Below are the maximum atomic spin moment and density of states near the Fermi level of 14 crystals that contain cobalt. All values come from calculations with PW91 in FLEUR. Structures used here come from an earlier relaxation with PBEsol. It remains open from calculations of this kind whether all these crystals can be made, since some exist only on paper.

```
crystal,max. spin moment of an atom (μB),DOS within 0.2 eV of the Fermi level (states/eV per atom)
Fe2Co5Ni (P4/mmm),2.387,1.09
Fe3CoB4 (Pm),1.225,0.69
Fe2CoCu3Pt2 (Pmm2),2.934,0.70
ZnCo3C (Pm-3m),0.000,1.03
Co2Cu (I4/mcm),1.685,1.09
Co2RhRu (P4/mmm),0.943,1.34
MnCoNi3Pt3 (P4mm),3.344,1.18
Fe3Co4Ni (Amm2),2.490,1.00
Co4Rh (I4/mmm),1.710,1.31
CoNi6Pt (P4/mmm),1.801,1.42
AlCo2Ir (Immm),1.595,1.01
CoAuAs (P-62m),0.908,0.99
FeCo (Cmme),2.439,1.08
Al4CoCu2Ir (P4mm),0.599,0.29
```

Between the maximum atomic spin moment and the density of states near the Fermi level, no clear relation can be seen in these results. Of the entries, 3 contain platinum, and their mean maximum atomic spin moment is 2.693 μB, compared with 1.453 μB for the remaining crystals. Of all entries, MnCoNi3Pt3 shows the largest maximum atomic spin moment and ZnCo3C the smallest, with 3.344 μB and 0.000 μB respectively.